Here we look at 12 crystals that contain potassium. Their band gap, effective electron mass and volume per atom, as listed below, are results of calculations with PBEsol, performed in SIESTA.

| crystal | band gap (eV) | electron mass (mₑ) | volume per atom (Å³) |
|---|---|---|---|
| KTaO3 (cubic perovskite) | 2.00 | 0.375 | 12.6 |
| RbKGeF6 (P3m1) | 5.66 | 0.702 | 14.6 |
| K2InAgF6 (Fm-3m) | 1.38 | 0.475 | 17.4 |
| K2WO4 (spinel) | 4.86 | 0.574 | 17.4 |
| K2SnF4 (I4/mmm) | 2.29 | 0.593 | 20.8 |
| K2LiAs (P6_3/mmc) | 0.55 | 0.152 | 28.7 |
| K2AgBiCl6 (Fm-3m) | 1.60 | 0.368 | 30.2 |
| K2Na3Br5 (I4/mmm) | 4.13 | 0.348 | 30.2 |
| KBr (CsCl type) | 4.04 | 0.323 | 30.3 |
| K2AgSbBr6 (Fm-3m) | 0.65 | 0.263 | 33.7 |
| K4CdAsP (R3m) | 0.81 | 0.244 | 35.6 |
| K2Te (antifluorite) | 2.32 | 0.281 | 43.3 |

Among these crystals, the volume per atom is largest for K2Te and smallest for KTaO3, with values of 43.3 Å³ and 12.6 Å³ respectively. In most cases, a crystal whose volume per atom is larger has an effective electron mass that is smaller. The trend does not hold for K2SnF4 and KTaO3. Although the volume per atom of K2SnF4 is larger (20.8 Å³ compared with 12.6 Å³), its effective electron mass of 0.593 mₑ is larger than the 0.375 mₑ of KTaO3. The same kind of deviation appears for KBr and K2LiAs. The volume per atom is larger for KBr (30.3 Å³) than for K2LiAs (28.7 Å³), and yet KBr has the larger effective electron mass, 0.323 mₑ compared with 0.152 mₑ. Of the crystals in the table, 3 contain fluorine. Their mean volume per atom is 17.6 Å³, whereas the remaining crystals have a mean of 29.1 Å³.